The following table contains calculated density of states near the Fermi level, surface energy and band gap for 11 films that contain scandium. The calculations used PBEsol as implemented in Quantum ESPRESSO.

| crystal | crystal structure | film | DOS within 0.2 eV of the Fermi level (states/eV per atom) | surface energy (J/m²) | band gap (eV) |
|---|---|---|---|---|---|
| ScTaGe4(110) | F222 | 8.8 Å | 0.57 | 1.586 | 0.0 |
| ScCu2PS2(100) | I4/mmm | 7.3 Å | 0.74 | 0.838 | 0.0 |
| ScSe(001) | rock salt | 5.4 Å | 0.52 | 0.386 | 0.0 |
| ScZn3(0001) | P6_3/mmc | 4.3 Å | 1.08 | 1.331 | 0.0 |
| Mg3Sc(111) | Cu3Au type | 10.3 Å | 0.96 | 0.934 | 0.0 |
| ScTaGa2As2(110) | F222 | 8.8 Å | 0.30 | 0.857 | 0.0 |
| ScN(001) | rock salt | 17.9 Å | 0.02 | 1.357 | 0.0 |
| ScBC(11-20) | P6_3/mmc | 8.7 Å | 0.39 | 2.567 | 0.0 |
| ScAuGe(10-10) | P6_3mc | 14.9 Å | 0.41 | 1.660 | 0.0 |
| ScS(001) | rock salt | 7.7 Å | 0.46 | 0.588 | 0.0 |
| Sc2CuGeN4(11-20) | P-6m2 | 5.1 Å | 0.31 | 1.176 | 0.0 |

ScBC(11-20) has the highest surface energy in the table, 2.567 J/m². The lowest value, 0.386 J/m², belongs to ScSe(001). In this table the density of states near the Fermi level and the surface energy show no clear relation.